### Values of shear modulus and longitudinal speed of sound for crystals that contain rubidium

Each of the 9 crystals that contain rubidium below is given with its shear modulus and longitudinal speed of sound. These were calculated with PET-OMat-S in UPET.

| crystal | structure | shear modulus (GPa) | longitudinal speed of sound (km/s) |
|---|---|---|---|
| RbKCo2F6 | Fm-3m | 33.22 | 5.2 |
| RbCdBr3 | cubic perovskite | 10.20 | 3.0 |
| RbNdMgHg | F-43m | 9.54 | 2.5 |
| Rb2CuPbBr6 | Fm-3m | 7.55 | 2.8 |
| Rb3NaH4 | Pmmm | 7.07 | 3.0 |
| Rb2WCl6 | Fm-3m | 5.03 | 2.3 |
| Rb2WI6 | Fm-3m | 4.70 | 1.8 |
| Rb2WBr6 | Fm-3m | 4.32 | 1.8 |
| RbKBaSr5 | Amm2 | 3.82 | 2.3 |

Where the longitudinal speed of sound is higher, the shear modulus is mostly higher as well. An exception is Rb3NaH4. It has a higher longitudinal speed of sound than RbNdMgHg (3.0 km/s and 2.5 km/s), yet a lower shear modulus (7.07 GPa and 9.54 GPa).